# Crystals of space group Immm compared by longitudinal speed of sound and Young's modulus

Below are 15 crystals of space group Immm with their longitudinal speed of sound and Young's modulus, all calculated with PBEsol using the unnamed plane-wave code.

| crystal | longitudinal speed of sound (km/s) | Young's modulus (GPa) |
|---|---|---|
| KNa2Cl3 | 4.268 | 31.2 |
| Li9BiSb2 | 4.059 | 61.6 |
| Pb3Se2S | 3.443 | 78.1 |
| Sn3Se2S | 4.095 | 80.5 |
| MgZn3F8 | 5.951 | 104.2 |
| Ge3Se2S | 4.970 | 121.0 |
| Y2TaP3O | 5.652 | 128.0 |
| VCu2 | 5.509 | 137.5 |
| Y3In2N5 | 6.674 | 257.5 |
| AlMo3 | 6.523 | 272.0 |
| Nb2CuSi2 | 6.980 | 278.3 |
| VMo3 | 6.585 | 299.3 |
| Sc2InN3 | 7.940 | 315.9 |
| AlRu3 | 6.564 | 332.4 |
| Hf3CN2 | 6.187 | 456.9 |

- Crystals with a higher longitudinal speed of sound mostly have a higher Young's modulus.
- The tendency does not hold for Y3In2N5 against Hf3CN2. With a longitudinal speed of sound of 6.674 km/s against 6.187 km/s, Y3In2N5 still has a Young's modulus of 257.5 GPa, which is lower than the 456.9 GPa of Hf3CN2.
- Averaged over the 3 crystals that contain selenium, the longitudinal speed of sound is 4.169 km/s, against 6.074 km/s for the others.
- Across Ge3Se2S 4.970 km/s, Sn3Se2S 4.095 km/s, Pb3Se2S 3.443 km/s, where one element moves down its group, the longitudinal speed of sound drops step by step.
- Of these, Sc2InN3 has the highest longitudinal speed of sound (7.940 km/s) and Pb3Se2S the lowest longitudinal speed of sound (3.443 km/s).